A table of net spin moment per atom and mean nearest-neighbour distance for crystals that contain aluminium

I ran PBEsol calculations in VASP for 6 crystals that contain aluminium, and the table below gives the net spin moment per atom and mean nearest-neighbour distance that came out of them. I included the mean atomic mass, though it comes from the formula alone and not from the calculations.

```
crystal     structure  net moment per atom (μB)  mean nearest-neighbour distance (Å)  mean atomic mass (u)
NdAlO3           R-3c                     0.600                                 1.99                    44
Al4Co2CuPt         P1                     0.054                                 2.41                    61
Al2Co2NiAg      P-4m2                     0.495                                 2.42                    56
AlCo2Mo       Heusler                     0.618                                 2.52                    60
Mn2ZnAl        P4/mmm                     1.263                                 2.59                    51
CeAlGe         I4_1md                     0.305                                 2.69                    80
```

- The net spin moment per atom tends to move opposite to the mean atomic mass, in the sense that crystals whose mean atomic mass is higher mostly have a smaller net spin moment per atom.
- An example that does not follow the pattern is AlCo2Mo, whose mean atomic mass of 60 u exceeds the 44 u of NdAlO3, while the net spin moment per atom of AlCo2Mo (0.618 μB) is larger than that of NdAlO3 (0.600 μB).
- If you separate out the 3 crystals that contain cobalt, their mean net spin moment per atom is 0.389 μB, against 0.723 μB for the remaining ones.
- With a mean atomic mass of 61 u, Al4Co2CuPt is almost level with AlCo2Mo at 60 u, but the net spin moment per atom is 0.054 μB for Al4Co2CuPt and 0.618 μB for AlCo2Mo.
- The largest net spin moment per atom belongs to Mn2ZnAl and the smallest net spin moment per atom belongs to Al4Co2CuPt, with values of 1.263 μB and 0.054 μB.